### The minimum optical phonon frequency, volume per atom and maximum zone-centre phonon frequency without LO shift of crystals of space group Cm that contain oxygen

Calculated values of the minimum optical phonon frequency, volume per atom and maximum zone-centre phonon frequency without LO shift are given below for 11 crystals of space group Cm that contain oxygen. They were obtained with MACE-MPA-0, using MACE 0.3.16.

```
crystal,min. optical phonon at Γ (cm⁻¹),volume per atom (Å³),"max. phonon at Γ, no LO shift (cm⁻¹)"
Sc2AlGaS5O,-136.0,18.747,532
LaSb3O8,-66.9,13.796,777
Rb6AlGaO6,37.5,20.711,656
MgZn2SnO4,46.6,13.742,534
MgZr2ZnO6,57.5,11.454,634
KZrTiBiO6,78.3,17.783,814
Sc3Zn2InO8,82.0,12.877,640
MgZnCdO3,83.8,13.761,498
MgCo5O6,90.5,12.357,490
LuScAlGaO6,97.7,11.407,724
MgGeO3,102.4,11.255,765
```

The values of the volume per atom extend from 11.255 Å³, obtained for MgGeO3, up to 20.711 Å³, obtained for Rb6AlGaO6. Crystals with a higher minimum optical phonon frequency tend to have a smaller volume per atom.

Comparison of MgZnCdO3 with MgZr2ZnO6 shows a departure from this pattern. The minimum optical phonon frequency of MgZnCdO3 is higher (83.8 cm⁻¹ compared with 57.5 cm⁻¹), whereas its volume per atom is larger (13.761 Å³ compared with 11.454 Å³). When the 3 crystals that contain gallium are taken separately, their volumes per atom average 16.955 Å³. The other crystals average 13.378 Å³.

In the table, imaginary phonon frequencies are listed as negative values, and any such value indicates that the structure is not stable in the form considered.